Calculated surface energy and mean nearest-neighbour distance of films with (001) faces

This table holds the surface energy and mean nearest-neighbour distance for 10 films with (001) faces. None of it is measured: the numbers were computed with MACE-MPA-0, using MACE.

| crystal | crystal structure | film | surface energy (J/m²) | mean nearest-neighbour distance (Å) |
|---|---|---|---|---|
| Ni(001) | fcc | 3.5 Å | 2.2 | 2.4269 |
| LuNbO4(001) | P2/c | 5.2 Å | 0.8 | 1.9449 |
| Co2SiGe(001) | P2_1 | 4.5 Å | 1.7 | 2.2866 |
| CoIrGe2(001) | P2_1 | 9.6 Å | 1.1 | 2.4311 |
| NiRuSi2(001) | P2_1 | 4.6 Å | 1.6 | 2.3897 |
| ZnSnO3(001) | C2/m | 15.3 Å | 0.8 | 1.9936 |
| W2Mo(001) | I4/mmm | 14.2 Å | 4.0 | 2.7199 |
| HfC(001) | rock salt | 4.6 Å | 2.0 | 2.2140 |
| SiO2(001) | P4_2/mnm | 5.4 Å | 0.7 | 1.6883 |
| ZrNi(001) | Cmcm | 4.1 Å | 1.8 | 2.5198 |

On the whole, the mean nearest-neighbour distance goes up as the surface energy goes up. Expect some exceptions. For HfC(001) and CoIrGe2(001) the rule breaks down. The surface energy is 2.0 J/m² for HfC(001) and 1.1 J/m² for CoIrGe2(001), while the mean nearest-neighbour distance is 2.2140 Å for HfC(001) and 2.4311 Å for CoIrGe2(001), so the mean nearest-neighbour distance of HfC(001) is smaller. The 3 crystals that contain oxygen have a mean surface energy of 0.8 J/m². The others average 2.1 J/m². The surface energy ranges from 0.7 J/m² for SiO2(001) up to 4.0 J/m² for W2Mo(001).